### Values of densities of states near the Fermi level for crystals of space group Cmcm

Values of densities of states near the Fermi level are given for 10 crystals of space group Cmcm. They were obtained from LDA calculations run in SIESTA 5.4.2. All calculations use structures previously relaxed with r2SCAN. Unlike the other columns, the mean atomic mass requires no calculation beyond the formula.

```
crystal  DOS within 0.2 eV of the Fermi level (states/eV per atom)  mean atomic mass (u)
CaRuO3                                                        0.72                 37.83
CaRhO3                                                        0.71                 38.20
CaIrO3                                                        0.65                 56.06
TaGe                                                          0.62                126.79
YGe                                                           0.52                 80.77
Ni2W                                                          0.46                100.41
Pt2W                                                          0.44                191.33
NbSi2                                                         0.42                 49.69
TiSi2                                                         0.27                 34.68
ZrSi2                                                         0.25                 49.13
```

- CaRuO3 has the highest density of states near the Fermi level in the table, 0.72 states/eV per atom. The lowest is that of ZrSi2, 0.25 states/eV per atom.
- No clear relation between density of states near the Fermi level and mean atomic mass appears in this table.
- For the 3 members that contain silicon, the mean density of states near the Fermi level is 0.31 states/eV per atom. For all other members it is 0.59 states/eV per atom.